# Volume per atom and density of crystals that contain tungsten

The following table summarizes the volume per atom and density of 14 crystals that contain tungsten, as calculated with MACE at the MACE-MPA-0+D3(BJ) level. No calculation is involved in the mean atomic mass, which is fixed by the formula of each compound.

| crystal | structure | mean atomic mass (u) | volume per atom (Å³) | density (g/cm³) |
|---|---|---|---|---|
| Zn6WO8 | Fm-3m | 47 | 11.054 | 7.05 |
| ZrHfW2N4O4 | Cm | 63 | 14.281 | 7.34 |
| W3MoS8 | Cm | 75 | 17.658 | 7.08 |
| W4SeS7 | Pm | 87 | 18.165 | 7.91 |
| W3MoSeS7 | P3m1 | 79 | 18.211 | 7.23 |
| WMoSeS3 | P3m1 | 76 | 18.400 | 6.84 |
| W2SeS3 | P-6m2 | 90 | 18.544 | 8.10 |
| WSeS | P-3m1 | 98 | 18.946 | 8.61 |
| W3MoSe6S2 | Pm | 99 | 20.049 | 8.18 |
| WMoSe4 | Pmma | 99 | 20.602 | 8.00 |
| W3MoTeSe7 | Pm | 111 | 21.141 | 8.69 |
| WTeS | P1 | 114 | 21.715 | 8.76 |
| WMoTe2SeS | Pmn2_1 | 108 | 21.841 | 8.19 |
| ZnWO4 | F-43m | 52 | 26.982 | 3.21 |

In most cases, the mean atomic mass is higher where the density is higher. This tendency does not hold for ZrHfW2N4O4 and WMoSeS3. Although ZrHfW2N4O4 has the higher density of the two (7.34 g/cm³ against 6.84 g/cm³), its mean atomic mass, 63 u, is lower than that of WMoSeS3, 76 u. Since the density is the mean atomic mass divided by the volume per atom, the heavier atoms of WMoSeS3 are compensated by the room they occupy. With a volume per atom of 18.400 Å³ against 14.281 Å³ for ZrHfW2N4O4, WMoSeS3 is therefore the less dense of the two. When the crystals are grouped, the 3 that contain oxygen show a mean density of 5.87 g/cm³, while the remainder show 7.96 g/cm³.